We calculate the bulk modulus, density and elastic constant C33 of 9 crystals of two elements with WC, using SIESTA 5.4.2, and collect the results in the table below.

```
crystal,bulk modulus (GPa),density (g/cm³),C33 (GPa)
HfN (WC type),256.15,13.574,676
NiO (P4_2/mmc),207.39,6.478,458
MoSi2 (P6_222),212.66,6.287,431
SnO2 (P4_2/mnm),181.39,6.704,389
AlF3 (ReO3 type),125.84,2.928,194
LiPd (WC type),91.70,6.950,139
MgCu2 (P6/mmm),95.43,6.023,123
ZnSe (wurtzite),60.99,5.213,118
MgTe (wurtzite),37.23,3.750,57
```

The bulk modulus ranges from 37.23 GPa for MgTe up to 256.15 GPa for HfN. In general, a higher elastic constant C33 goes with a higher bulk modulus in this table. The tendency breaks for NiO and MoSi2. With 458 GPa against 431 GPa, the elastic constant C33 of NiO is higher, yet its bulk modulus (207.39 GPa) is lower than that of MoSi2 (212.66 GPa).